### Table of volume per atom and density for crystals of space group I4mm

Calculations with optB86b-vdW, performed in VASP, yield the volume per atom and density of the 6 crystals of space group I4mm listed below. The column of mean atomic masses does not derive from the calculations. It follows from the composition given by the formula.

| crystal | mean atomic mass (u) | volume per atom (Å³) | density (g/cm³) |
|---|---|---|---|
| MoSiGe | 66 | 14.3 | 7.60 |
| Hf2Ti3CN4 | 57 | 10.5 | 8.96 |
| NiMoGe | 76 | 13.5 | 9.34 |
| Ru8Ge2BP | 83 | 13.7 | 10.05 |
| HfMoGe | 116 | 17.1 | 11.24 |
| PtMoGe | 121 | 15.5 | 12.96 |

The volume per atom ranges from 10.5 Å³ for Hf2Ti3CN4 to 17.1 Å³ for HfMoGe. The mean atomic mass and the volume per atom tend to rise together across the table. An exception is NiMoGe compared with MoSiGe. Although NiMoGe has the higher mean atomic mass, 76 u against 66 u, its volume per atom of 13.5 Å³ is smaller than the 14.3 Å³ of MoSiGe.